Mean nearest-neighbour distance and density of crystals that contain platinum

Below are calculated values of mean nearest-neighbour distance and density for 9 crystals that contain platinum. The calculations used PBE in GPAW 26.7.0. The mean atomic mass needs no calculation. The formula fixes it.

```
crystal        structure  mean atomic mass (u)  mean nearest-neighbour distance (Å)  density (g/cm³)
Y2Pt2BiSb            R3m                149.79                               2.8563            10.04
Hg2Pt       antifluorite                198.75                               2.8229            14.29
In2Pt       antifluorite                141.57                               2.7974            10.46
PdPt                Imma                150.75                               2.7901            16.25
Al3Pt               C2/m                 69.01                               2.5968             7.32
Ni3Pt               Cmmm                 92.79                               2.5799            12.55
AlPtMo6             Pm-3                 99.72                               2.5351            10.68
PdPtSiGe          Pmc2_1                100.55                               2.4833            10.45
CoPtRu2Si8          P4mm                 56.74                               2.4079             6.32
```

Crystals with a higher density mostly have a higher mean atomic mass as well. The tendency has exceptions. Ni3Pt has a higher density than Y2Pt2BiSb, at 12.55 g/cm³ against 10.04 g/cm³. Yet its mean atomic mass is lower, at 92.79 u against 149.79 u.

Y2Pt2BiSb is the less dense of the two, even with heavier atoms. Its volume per atom is 24.8 Å³, while that of Ni3Pt is 12.3 Å³. As density is mean atomic mass divided by volume per atom, the volume difference decides it. PdPt has the highest density in the table, at 16.25 g/cm³. CoPtRu2Si8 has the lowest, at 6.32 g/cm³.